The following table reports the mean nearest-neighbour distance, birefringence and static permittivity of 6 crystals of space group I-42d. All values were computed at the PBEsol level with VASP 6.6.1.

| crystal | mean nearest-neighbour distance (Å) | birefringence, extraordinary less ordinary index | static relative permittivity |
|---|---|---|---|
| Mg2SiO4 | 1.7419 | -0.02 | 9.4 |
| Ge2SiN4 | 1.7735 | -0.01 | 11.1 |
| BeGeN2 | 1.7915 | 0.02 | 9.5 |
| ScInN2 | 2.1099 | 0.01 | 12.3 |
| LiYS2 | 2.4994 | 0.05 | 7.3 |
| LiInSe2 | 2.5450 | 0.08 | 9.0 |

The data suggest that the mean nearest-neighbour distance is generally larger in crystals whose birefringence is higher. Not all crystals follow this pattern. The birefringence is higher for BeGeN2 (0.02) than for ScInN2 (0.01), whereas the mean nearest-neighbour distance of BeGeN2 (1.7915 Å) is smaller than that of ScInN2 (2.1099 Å).